## Crystals that contain magnesium compared by mean nearest-neighbour distance, density of states near the Fermi level and formation energy

Each of the 9 crystals that contain magnesium in the table has its mean nearest-neighbour distance, density of states near the Fermi level and formation energy listed, as calculated with SCAN in VASP 6.6.1. Whether all of these crystals can be made is not something these calculations tell us, and some are known only on paper.

```
crystal,mean nearest-neighbour distance (Å),DOS within 0.2 eV of the Fermi level (states/eV per atom),formation energy (eV/atom)
Y2MgAu2Sn (P3m1),2.817,0.676,-0.927
Mg2Pt (antifluorite),2.674,0.275,-0.802
MgPd (CsCl type),2.708,0.434,-0.794
LiMgAuSn (F-43m),2.834,0.131,-0.576
Mg2CdAu (Heusler),2.862,0.259,-0.491
MgAu3 (Cu3Au type),2.870,0.310,-0.478
SrMg2AlIn (I4mm),2.924,0.517,-0.301
MgAg3 (Cu3Au type),2.890,0.272,-0.159
Mg2CdCu (Heusler),2.828,0.262,-0.127
```

The formation energy ranges from −0.927 eV/atom for Y2MgAu2Sn up to −0.127 eV/atom for Mg2CdCu. The formation energy and the mean nearest-neighbour distance tend to rise together: a higher formation energy usually comes with a larger mean nearest-neighbour distance. An exception appears with Mg2CdCu (formation energy −0.127 eV/atom, mean nearest-neighbour distance 2.828 Å) and MgAu3 (formation energy −0.478 eV/atom, mean nearest-neighbour distance 2.870 Å): the crystal with the higher formation energy, Mg2CdCu, has the smaller mean nearest-neighbour distance.